Minimum direct gap and ionisation energy for a set of films that contain phosphorus

This table covers 9 films that contain phosphorus. The columns give minimum direct gap and ionisation energy, calculated with PBE0@PBE using GPAW. The crystal structures were relaxed beforehand with PBE.

```
crystal           crystal structure                    film  minimum direct gap (eV)  ionisation energy (eV)
Ga5Sb3P2(110)                     –  11 Å, P at the surface                    1.300                   5.402
Ga3As2P(100)                   Imm2                   6.0 Å                    2.217                   5.899
Al6Ga4As5P5(100)                  –   8 Å, P at the surface                    2.577                   6.156
AlGa2InP4(010)                   Cm                   9.9 Å                    2.768                   6.180
GaP(10-10)                 wurtzite                   6.7 Å                    3.050                   6.125
Na3PSe4(100)                P-42_1c                  11.1 Å                    3.170                   6.438
Al2SbP(11-20)                   R3m                   4.1 Å                    3.286                   6.296
GaAlP2(11-20)                  P3m1                   9.7 Å                    3.350                   6.430
Al3Ga2As2P3(100)               Imm2                   4.0 Å                    3.425                   6.520
```

The minimum direct gap ranges from 1.300 eV for Ga5Sb3P2(110) to 3.425 eV for Al3Ga2As2P3(100). Sorting by the minimum direct gap roughly sorts the crystals by the ionisation energy as well, in the same direction. GaP(10-10) and Al6Ga4As5P5(100) go against the tendency. The minimum direct gap is larger for GaP(10-10), at 3.050 eV against 2.577 eV. Its ionisation energy is still lower, at 6.125 eV against 6.156 eV.